## Results for crystals of space group Pm: lattice parameter b, Debye temperature and formation energy

I have now computed lattice parameter b, Debye temperature and formation energy for 9 crystals of space group Pm with PET-MAD-S 1.6+D3(BJ), running UPET 0.3.1, and the results are collected in the following table. The mean atomic mass in the table is not a calculated result. It follows directly from the formula of each crystal.

```
crystal        b (Å)  elastic Debye temperature (K)  mean atomic mass (u)  formation energy (eV/atom)
Mg7CdTe2Se2S4   4.19                          261.0                    51                       −1.36
MgCd7Te2Se2S4   4.27                          191.7                    85                       −0.81
In4SeS3         4.00                          225.6                    79                       −0.73
In10SbAsP8      4.20                          262.9                    80                       −0.33
In4TeS3         4.07                          206.1                    85                       −0.65
Y4AlGa3N8       3.47                          353.7                    44                       −1.21
Hg4Se3S         4.30                          139.7                   134                       −0.25
Y2AlGa3In2N8    3.40                          432.9                    47                       −0.83
Al10SbAsP8      3.90                          472.1                    36                       −0.63
```

Al10SbAsP8 comes out with the highest Debye temperature in the table, 472.1 K, while the lowest Debye temperature, 139.7 K, belongs to Hg4Se3S. As far as I can see, the Debye temperature tends to run against the mean atomic mass: where the mean atomic mass is higher, the Debye temperature is usually lower. The trend does not hold for In10SbAsP8 and Mg7CdTe2Se2S4. Although the mean atomic mass of In10SbAsP8 is higher (80 u compared with 51 u), its Debye temperature of 262.9 K is higher than the 261.0 K of Mg7CdTe2Se2S4. The 3 crystals that contain aluminium have a mean Debye temperature of 419.6 K, while the others average 214.5 K.